## Crystals that contain oxygen: electronic permittivity, volume per atom and transverse speed of sound

We calculate the electronic permittivity, volume per atom and transverse speed of sound of 7 crystals that contain oxygen with PBEsol in VASP 6.6.1 and collect the values in the table below.

<table>
<tr><th>crystal</th><th>structure</th><th>electronic relative permittivity</th><th>volume per atom (Å³)</th><th>transverse speed of sound (km/s)</th></tr>
<tr><td>HfSiGe2O8</td><td>Immm</td><td>4.4</td><td>9.84</td><td>4.20</td></tr>
<tr><td>SnSiO4</td><td>Pmmm</td><td>4.1</td><td>10.15</td><td>4.44</td></tr>
<tr><td>HgAs2O6</td><td>P-31m</td><td>5.0</td><td>11.61</td><td>2.44</td></tr>
<tr><td>NaLiAl2O4</td><td>C222_1</td><td>2.7</td><td>11.61</td><td>4.05</td></tr>
<tr><td>BaHf2PbO6</td><td>Pmm2</td><td>5.3</td><td>14.20</td><td>3.03</td></tr>
<tr><td>MoPbO4</td><td>I4_1/a</td><td>5.5</td><td>14.69</td><td>1.96</td></tr>
<tr><td>Sr2BiSbO6</td><td>C2/m</td><td>5.1</td><td>14.73</td><td>2.63</td></tr>
</table>

The volume per atom and the transverse speed of sound largely move in opposite directions. Compare BaHf2PbO6 with HgAs2O6: BaHf2PbO6 has the larger volume per atom (14.20 Å³ versus 11.61 Å³) but the higher transverse speed of sound (3.03 km/s versus 2.44 km/s).